### Crystals of space group Cmmm that contain oxygen compared by net spin moments per atom

We calculated the net spin moments per atom of 10 crystals of space group Cmmm that contain oxygen with r2SCAN, using VASP, and collected the results in the table below. Before these calculations, all structures were relaxed with PBEsol. Unlike the other columns, the mean atomic mass is simply worked out from the formula.

| crystal | mean atomic mass (u) | net moment per atom (μB) |
|---|---|---|
| NbVSe2O2 | 56 | 0.00 |
| MnWO4 | 50 | 0.73 |
| HfTi2TaO8 | 49 | 0.08 |
| BaCo3O4 | 47 | 0.57 |
| NbRuO4 | 43 | 0.18 |
| HfTi2NbO8 | 41 | 0.08 |
| HfTi2VO8 | 38 | 0.08 |
| NbCrO4 | 35 | 0.50 |
| NbV3O8 | 31 | 0.33 |
| VCr2O6 | 28 | 0.56 |

The largest net spin moment per atom in the table belongs to MnWO4 (0.73 μB), and the smallest to NbVSe2O2 (0.00 μB). The net spin moment per atom and the mean atomic mass appear unrelated in this table, at least in any clear way. The net spin moment per atom barely differs between BaCo3O4 (0.57 μB) and VCr2O6 (0.56 μB), yet the mean atomic mass is 47 u for the first and 28 u for the second.